Computed values of volume per atom and density for elemental crystals

Every value in the table below is a calculated one: VASP was used with revPBE to obtain the volume per atom and density of 9 elemental crystals.

| crystal | structure | volume per atom (Å³) | density (g/cm³) |
|---|---|---|---|
| Bi | R-3m | 38.18 | 9.09 |
| Ca | bcc | 44.09 | 1.51 |
| Li | P6_3/mmc | 20.92 | 0.55 |
| Mn | I-43m | 11.30 | 8.07 |
| As | diamond | 29.29 | 4.25 |
| Si | Pm-3n | 14.91 | 3.13 |
| Te | fcc | 28.73 | 7.38 |
| Be | bcc | 8.01 | 1.87 |
| Ni | Pm-3n | 11.34 | 8.60 |

The density ranges from 0.55 g/cm³ for Li up to 9.09 g/cm³ for Bi. There is no obvious tendency connecting volume per atom and density in this table, so one cannot be used to guess the other. The density of a crystal is its mean atomic mass divided by its volume per atom. With the mass in u and the volume in Å³, multiplying by 1.6605 gives the density in g/cm³.

The densities here are likely slightly too low, because revPBE usually gives volumes slightly larger than measured.